### Debye temperature, shear modulus and maximum zone-centre phonon frequency without LO shift of crystals of two elements

The following table contains Debye temperature, shear modulus and maximum zone-centre phonon frequency without LO shift for 14 crystals of two elements. The values were calculated with SevenNet at the SevenNet-0 level.

| crystal | structure | elastic Debye temperature (K) | shear modulus (GPa) | max. phonon at Γ, no LO shift (cm⁻¹) |
|---|---|---|---|---|
| Fe4B3 | C2/c | 594 | 93.30 | 751.87 |
| HfO2 | fluorite | 472 | 105.70 | 584.91 |
| Co2P | antifluorite | 416 | 55.86 | 340.55 |
| CoSi2 | fluorite | 232 | 12.64 | 318.74 |
| HfN | zinc blende | 239 | 32.56 | 308.77 |
| NiSi2 | fluorite | 310 | 22.49 | 308.07 |
| MgSe | wurtzite | 276 | 19.66 | 280.82 |
| CoMo2 | I4/mcm | 272 | 37.04 | 254.82 |
| Co4Cu | Cm | 351 | 48.81 | 254.13 |
| Ni2W | Cmcm | 306 | 59.36 | 220.98 |
| W3Sb7 | Im-3m | 204 | 30.57 | 169.78 |
| LaAs | rock salt | 226 | 26.44 | 116.56 |
| HfRu | CsCl type | 186 | 27.28 | 72.42 |
| PbTe | rock salt | 166 | 21.40 | 48.52 |

Crystals with a higher shear modulus tend to have a higher Debye temperature as well. An exception is formed by W3Sb7 and MgSe: the shear modulus of W3Sb7 (30.57 GPa) is higher than that of MgSe (19.66 GPa), yet its Debye temperature (204 K) is lower than that of MgSe (276 K).

A further exception is given by HfN and NiSi2. The shear modulus of HfN (32.56 GPa) is higher than that of NiSi2 (22.49 GPa), yet the Debye temperature of HfN (239 K) is lower than that of NiSi2 (310 K). The shear modulus ranges from 12.64 GPa for CoSi2 to 105.70 GPa for HfO2.